Computed values for crystals of two elements: effective hole mass, minimum direct gap and maximum zone-centre phonon frequency without LO shift

We used SIESTA 5.4.2 with optB88-vdW to calculate the effective hole mass, minimum direct gap and maximum zone-centre phonon frequency without LO shift of 6 crystals of two elements, and the table summarizes what came out. The mean atomic mass is not a calculated result. It follows directly from the formula.

```
crystal           hole mass (mₑ)  minimum direct gap (eV)  mean atomic mass (u)  max. phonon at Γ, no LO shift (cm⁻¹)
PbS (rock salt)             0.16                     0.62                   120                                  76.6
BP (zinc blende)            0.29                     3.49                    21                                 805.7
OsSb2 (Pnnm)                0.50                     0.71                   145                                 218.8
KCl (rock salt)             1.58                     5.28                    37                                 151.8
BN (wurtzite)               0.70                     8.38                    12                                1121.6
WS2 (P6_3/mmc)              0.69                     1.73                    83                                 423.3
```

In this set, KCl has the largest effective hole mass: 1.58 mₑ. PbS lies at the other end, with 0.16 mₑ. Now compare effective hole mass and minimum direct gap. Crystals with a larger effective hole mass mostly have a larger minimum direct gap as well. This is a tendency, not a strict rule. Not every pair follows the trend. For OsSb2 the effective hole mass is 0.50 mₑ and the minimum direct gap is 0.71 eV. For BP they are 0.29 mₑ and 3.49 eV. So OsSb2 has the larger effective hole mass, but its minimum direct gap is smaller. Look at one pair: BN and WS2. The effective hole mass hardly differs (0.70 mₑ, 0.69 mₑ). The minimum direct gap differs a good deal (8.38 eV, 1.73 eV).